## Computed density, mean nearest-neighbour distance and band gap of crystals of space group Pmma

Here are 11 crystals of space group Pmma with their density, mean nearest-neighbour distance and band gap, calculated with r2SCAN using the unnamed code. The mean atomic mass in the table is not a calculated result. It follows directly from the formula.

```
crystal	density (g/cm³)	mean nearest-neighbour distance (Å)	mean atomic mass (u)	band gap (eV)
WMoO6	5.72	1.8960	47	0.5
YTaO4	4.18	1.9429	56	1.5
ZnCdGeO4	6.39	1.9457	45	1.3
ZnCdSnO4	6.67	2.0303	51	1.1
ZnCdPbO4	7.86	2.0623	64	0.3
LaZrNO2	6.35	2.1579	55	1.7
Ni2CuGe2	8.43	2.4150	65	0.0
NiW	15.45	2.5913	121	0.0
AgMo	10.43	2.6720	102	0.0
In3Ru2Pb	9.62	2.7630	126	0.0
ZnPb	9.22	2.8056	136	0.0
```

The series ZnCdGeO4 1.3 eV, ZnCdSnO4 1.1 eV, ZnCdPbO4 0.3 eV replaces one element by the next one down its group, and each step lowers the band gap. There is a tendency for a larger band gap to come with a lower density. Compare ZnCdGeO4 with WMoO6. The band gap of ZnCdGeO4 is larger (1.3 eV against 0.5 eV), and still its density of 6.39 g/cm³ is higher than that of WMoO6, which is 5.72 g/cm³. A mean band gap of 1.1 eV holds for the 6 crystals that contain oxygen, compared with 0.0 eV for the others.